Computed values: ionisation energy, electron affinity and minimum direct gap of films with (11-20) faces

Below are the ionisation energy, electron affinity and minimum direct gap of 9 films with (11-20) faces. We calculated them with PBE, using CP2K 2026.2. Before these calculations, each crystal structure had been relaxed with PBEsol.

```json
[
  {"crystal": "SnPb4Se5(11-20)", "crystal structure": "R-3m", "film": "8.6 Å", "ionisation energy (eV)": 4.556, "electron affinity (eV)": 3.735, "minimum direct gap (eV)": 0.864},
  {"crystal": "AlBP2(11-20)", "crystal structure": "P3m1", "film": "13.9 Å", "ionisation energy (eV)": 4.683, "electron affinity (eV)": 4.205, "minimum direct gap (eV)": 0.777},
  {"crystal": "ScAl2InN4(11-20)", "crystal structure": "P3m1", "film": "6.6 Å", "ionisation energy (eV)": 4.822, "electron affinity (eV)": 3.255, "minimum direct gap (eV)": 1.567},
  {"crystal": "GaInAsN(11-20)", "crystal structure": "P3m1", "film": "7.5 Å", "ionisation energy (eV)": 5.024, "electron affinity (eV)": 4.423, "minimum direct gap (eV)": 0.607},
  {"crystal": "Al2GaAs3(11-20)", "crystal structure": "P3m1", "film": "8.0 Å", "ionisation energy (eV)": 5.269, "electron affinity (eV)": 4.181, "minimum direct gap (eV)": 1.409},
  {"crystal": "InAlN2(11-20)", "crystal structure": "P3m1", "film": "9.9 Å", "ionisation energy (eV)": 5.315, "electron affinity (eV)": 4.221, "minimum direct gap (eV)": 1.095},
  {"crystal": "Cd2TeSe(11-20)", "crystal structure": "P3m1", "film": "6.7 Å", "ionisation energy (eV)": 5.395, "electron affinity (eV)": 3.555, "minimum direct gap (eV)": 1.840},
  {"crystal": "AlGaInP3(11-20)", "crystal structure": "P3m1", "film": "7.9 Å", "ionisation energy (eV)": 5.472, "electron affinity (eV)": 4.103, "minimum direct gap (eV)": 1.611},
  {"crystal": "La2MgTiO6(11-20)", "crystal structure": "R-3", "film": "11.1 Å", "ionisation energy (eV)": 6.002, "electron affinity (eV)": 2.768, "minimum direct gap (eV)": 3.298}
]
```

Of all the crystals here, La2MgTiO6(11-20) has the highest ionisation energy: 6.002 eV. At the other end sits SnPb4Se5(11-20), with 4.556 eV. Compare the minimum direct gap with the ionisation energy. In most cases the crystal whose minimum direct gap is larger also has the higher ionisation energy. SnPb4Se5(11-20) is an exception. Its minimum direct gap is larger than that of GaInAsN(11-20) (0.864 eV against 0.607 eV). Yet its ionisation energy is lower: 4.556 eV against 5.024 eV.